Density and volume per atom in crystals that contain chromium

I ran MACE-MPA-0 calculations in MACE 0.3.16 for 16 crystals that contain chromium, and the table collects the resulting density and volume per atom. Unlike the other values, the mean atomic mass comes straight from the chemical formula.

<table>
<tr><th>crystal</th><th>structure</th><th>density (g/cm³)</th><th>mean atomic mass (u)</th><th>volume per atom (Å³)</th></tr>
<tr><td>Cr2SO9</td><td>Cmmm</td><td>3.113</td><td>23.3</td><td>12.45</td></tr>
<tr><td>CrMoB8</td><td>C2/m</td><td>4.817</td><td>23.4</td><td>8.08</td></tr>
<tr><td>CrN</td><td>I4/mmm</td><td>6.333</td><td>33.0</td><td>8.65</td></tr>
<tr><td>TiCr2Si6</td><td>C222</td><td>4.695</td><td>35.6</td><td>12.59</td></tr>
<tr><td>ZrTi3CrN5</td><td>I4mm</td><td>5.870</td><td>35.7</td><td>10.09</td></tr>
<tr><td>Cr3C2</td><td>Pnma</td><td>6.986</td><td>36.0</td><td>8.56</td></tr>
<tr><td>CrInF5</td><td>Immm</td><td>3.877</td><td>37.4</td><td>16.02</td></tr>
<tr><td>Rb2KCrF6</td><td>Fm-3m</td><td>3.366</td><td>37.6</td><td>18.55</td></tr>
<tr><td>MnCr2S4</td><td>spinel</td><td>3.531</td><td>41.0</td><td>19.29</td></tr>
<tr><td>Cr2GeC</td><td>P6_3/mmc</td><td>7.107</td><td>47.2</td><td>11.02</td></tr>
<tr><td>CrRe2O9</td><td>P4/mmm</td><td>5.769</td><td>47.4</td><td>13.63</td></tr>
<tr><td>TiCr2</td><td>cubic Laves</td><td>6.205</td><td>50.6</td><td>13.55</td></tr>
<tr><td>Zr2CrN</td><td>P6_3/mmc</td><td>6.443</td><td>62.1</td><td>16.01</td></tr>
<tr><td>TaCr</td><td>Cmmm</td><td>12.894</td><td>116.5</td><td>15.00</td></tr>
<tr><td>CrRe2</td><td>P-3m1</td><td>16.500</td><td>141.5</td><td>14.24</td></tr>
<tr><td>CrPt3</td><td>Cu3Au type</td><td>17.541</td><td>159.3</td><td>15.08</td></tr>
</table>

I see a general tendency for the mean atomic mass to be higher when the density is higher. It is a tendency, not a law. The rule does not hold for CrN compared with MnCr2S4. Its density is higher (6.333 g/cm³ versus 3.531 g/cm³), but its mean atomic mass is lower (33.0 u versus 41.0 u).

I find the comparison between MnCr2S4 and CrN instructive. MnCr2S4 has the heavier atoms, but each takes up 19.29 Å³, against 8.65 Å³ in CrN. Since density is the mean atomic mass divided by the volume per atom, that larger volume is what makes MnCr2S4 the less dense crystal. I found another exception in Cr3C2 and CrRe2O9. Although Cr3C2 has the higher density of the two, 6.986 g/cm³ versus 5.769 g/cm³, its mean atomic mass is lower: 36.0 u against 47.4 u for CrRe2O9. The lower density of CrRe2O9 compared with Cr3C2 comes down to volume alone. Its atoms are heavier, but they also take up more room, 13.63 Å³ per atom against 8.56 Å³. Dividing mean atomic mass by volume per atom gives the density, and the larger volume tips the balance.